This table contains 13 films with (10-10) faces together with their electron affinity and mean nearest-neighbour distance. None of the values were taken from elsewhere, since I calculated all of them with PBE in VASP 6.6.1.

```
crystal	crystal structure	film	electron affinity (eV)	mean nearest-neighbour distance (Å)
HgTe(10-10)	P3_221	10.9 Å	4.236	2.75
ZnS(10-10)	P6_3mc	7.8 Å	4.165	2.24
MgNiO2(10-10)	R-3m	3.5 Å	4.313	1.99
InSb(10-10)	wurtzite	4.0 Å	3.755	2.85
MgO(10-10)	P6_3/mmc	15.2 Å	2.181	2.01
Zn2SeS(10-10)	P6_3mc	3.4 Å	3.538	2.30
Sc2AlN3(10-10)	–	8 Å, Sc at the surface	3.135	2.01
InAs(10-10)	wurtzite	15.1 Å	4.505	2.65
Pb3Te2Se(10-10)	P-3m1	11.8 Å	4.085	3.04
GaN(10-10)	wurtzite	8.4 Å	4.167	1.89
ZnO(10-10)	wurtzite	14.2 Å	4.986	1.96
HfSiC2(10-10)	P6_3mc	8.8 Å	3.996	1.95
Na2MgPb(10-10)	P6_3/mmc	4.5 Å	2.496	2.96
```

At the top of the range for mean nearest-neighbour distance is Pb3Te2Se(10-10) with 3.04 Å, and at the bottom is GaN(10-10) with 1.89 Å. For these crystals, knowing the mean nearest-neighbour distance does not tell me much about the electron affinity.